**Calculated outward shift of the neighbours and maximum shift of a host atom of point defects in crystals that contain zinc**

Each of the 9 point defects in crystals that contain zinc in the table was calculated with CHGNet 0.3.0 in the chgnet package, and the rows give the resulting outward shift of the neighbours and maximum shift of a host atom.

```json
[
  {"crystal": "ZnSiN2", "crystal structure": "R3m", "defect": "Zn-on-N antisite (next to 3 Si and 1 Zn), cell of 28 atoms", "mean outward shift of neighbours (Å)": 0.32, "max. shift of a host atom (Å)": 0.447},
  {"crystal": "Mg2Zn3O5", "crystal structure": "R3m", "defect": "Mg vacancy (site 2 of 2), cell of 29 atoms", "mean outward shift of neighbours (Å)": 0.21, "max. shift of a host atom (Å)": 0.224},
  {"crystal": "MgZn2O3", "crystal structure": "R3", "defect": "Zn vacancy (site 2 of 2), cell of 23 atoms", "mean outward shift of neighbours (Å)": 0.21, "max. shift of a host atom (Å)": 0.291},
  {"crystal": "V2ZnO6", "crystal structure": "C2", "defect": "O vacancy (site 2 of 3), cell of 35 atoms", "mean outward shift of neighbours (Å)": 0.19, "max. shift of a host atom (Å)": 0.849},
  {"crystal": "Mg3ZnO4", "crystal structure": "C2/m", "defect": "Mg vacancy (site 2 of 2), cell of 31 atoms", "mean outward shift of neighbours (Å)": 0.14, "max. shift of a host atom (Å)": 0.147},
  {"crystal": "MgZnW2O8", "crystal structure": "P2", "defect": "Zn-on-W antisite (site 1 of 2), cell of 24 atoms", "mean outward shift of neighbours (Å)": 0.10, "max. shift of a host atom (Å)": 0.181},
  {"crystal": "Ba2ZnMoO6", "crystal structure": "Fm-3m", "defect": "Zn vacancy, cell of 39 atoms", "mean outward shift of neighbours (Å)": 0.08, "max. shift of a host atom (Å)": 0.083},
  {"crystal": "ZnS", "crystal structure": "R3m", "defect": "Zn vacancy (site 3 of 5), cell of 29 atoms", "mean outward shift of neighbours (Å)": 0.07, "max. shift of a host atom (Å)": 0.112},
  {"crystal": "MgZn2Te3", "crystal structure": "P3m1", "defect": "Zn-on-Te antisite (site 5 of 6), cell of 36 atoms", "mean outward shift of neighbours (Å)": -0.01, "max. shift of a host atom (Å)": 0.057}
]
```

Of all crystals in the table, the O vacancy in V2ZnO6 has the largest maximum shift of a host atom, at 0.849 Å, and the Zn-on-Te antisite in MgZn2Te3 the smallest, at 0.057 Å. The maximum shift of a host atom and the outward shift of the neighbours move mostly in the same direction: a larger maximum shift of a host atom usually goes with a larger outward shift of the neighbours. The O vacancy in V2ZnO6 and the Mg vacancy in Mg2Zn3O5 go against this tendency: the O vacancy in V2ZnO6 has the larger maximum shift of a host atom (0.849 Å against 0.224 Å), yet its outward shift of the neighbours is smaller, 0.19 Å against 0.21 Å.